Crystals that contain scandium and their calculated Young's modulus, transverse speed of sound and Poisson's ratio

The following values are calculated, not measured: Young's modulus, transverse speed of sound and Poisson's ratio for 6 crystals that contain scandium, obtained with PET-OMAD-S in UPET.

| crystal | Young's modulus (GPa) | transverse speed of sound (km/s) | Poisson's ratio |
|---|---|---|---|
| ScAl3N4 (Cm) | 203.1 | 4.83 | 0.3069 |
| Sc4S3N (Pm-3m) | 188.3 | 4.45 | 0.2299 |
| Sc2PC2 (I4/mmm) | 175.3 | 4.15 | 0.3017 |
| ScInSi2O7 (C2) | 172.0 | 3.94 | 0.3208 |
| ScAlGaBP4 (P1) | 75.2 | 3.03 | 0.3401 |
| La3ScP4 (Pm-3m) | 65.0 | 2.25 | 0.3288 |

At the upper end of the Poisson's ratio values is ScAlGaBP4 with 0.3401. At the lower end is Sc4S3N with 0.2299. Crystals with a higher Poisson's ratio tend to have a lower transverse speed of sound, although the trend is not strict. One departure from the trend: ScAl3N4 has a higher Poisson's ratio than Sc4S3N (0.3069 versus 0.2299), while its transverse speed of sound is higher (4.83 km/s versus 4.45 km/s).